For 6 crystals that contain nitrogen, the volume per atom, isotopically pure lattice thermal conductivity at 300 K and bulk modulus below were calculated with PBEsol in VASP.

| crystal | volume per atom (Å³) | lattice thermal conductivity at 300 K, single isotopes (W/(m K)) | bulk modulus (GPa) |
|---|---|---|---|
| Si3N4 (I-43d) | 9.61 | 194.9 | 261.05 |
| ScAl2GaN4 (P2/m) | 9.32 | 13.1 | 237.32 |
| ScN (P6_3/mmc) | 13.20 | 74.2 | 171.63 |
| AlBAsN (R3m) | 12.38 | 135.5 | 152.91 |
| Li2HfN2 (P-3m1) | 9.75 | 14.9 | 144.23 |
| Al2GaP2N (Cm) | 16.49 | 32.9 | 109.47 |

Bulk modulus and volume per atom mostly move in opposite directions here. One exception: ScN has a higher bulk modulus than Li2HfN2 (171.63 GPa against 144.23 GPa), while its volume per atom is larger (13.20 Å³ against 9.75 Å³).